The table below lists the density of states near the Fermi level and maximum atomic spin moment of 10 cobalt-doped crystals, calculated with PBEsol in VASP 6.6.1.

| crystal | crystal structure | defect | DOS within 0.4 eV of the Fermi level (states/eV per atom) | max. spin moment of an atom (μB) |
|---|---|---|---|---|
| FeNi3B4 | Pm | Co-doped, cell of 32 atoms | 0.4 | 0.547 |
| Ti3Ni13 | P-6m2 | Co-doped, cell of 48 atoms | 1.1 | 0.583 |
| In2CuO4 | spinel | Co-doped, cell of 28 atoms | 0.5 | 0.645 |
| Al2Ni3 | P4/mmm | Co-doped, cell of 40 atoms | 0.7 | 0.993 |
| CuAu3 | P4/mmm | Co-doped, cell of 32 atoms | 0.4 | 1.584 |
| ZrFe2 | cubic Laves | Co-doped, cell of 24 atoms | 1.0 | 1.725 |
| CuPd | CsCl type | Co-doped, cell of 32 atoms | 0.9 | 1.940 |
| Pt | fcc | Co-doped, cell of 27 atoms | 1.5 | 2.107 |
| PdPt2 | I4/mmm | Co-doped, cell of 27 atoms | 1.5 | 2.123 |
| MnPt8 | I4/mmm | Co-doped, cell of 27 atoms | 1.2 | 3.500 |

- In most cases, a higher density of states near the Fermi level is accompanied by a larger maximum atomic spin moment.
- Co-doped Ti3Ni13 departs from this tendency: its density of states near the Fermi level is higher than that of Co-doped CuAu3 (1.1 states/eV per atom against 0.4 states/eV per atom), yet its maximum atomic spin moment is smaller (0.583 μB against 1.584 μB).
- A mean density of states near the Fermi level of 1.4 states/eV per atom is found for the 3 crystals that contain platinum, compared with 0.7 states/eV per atom for the rest of the table.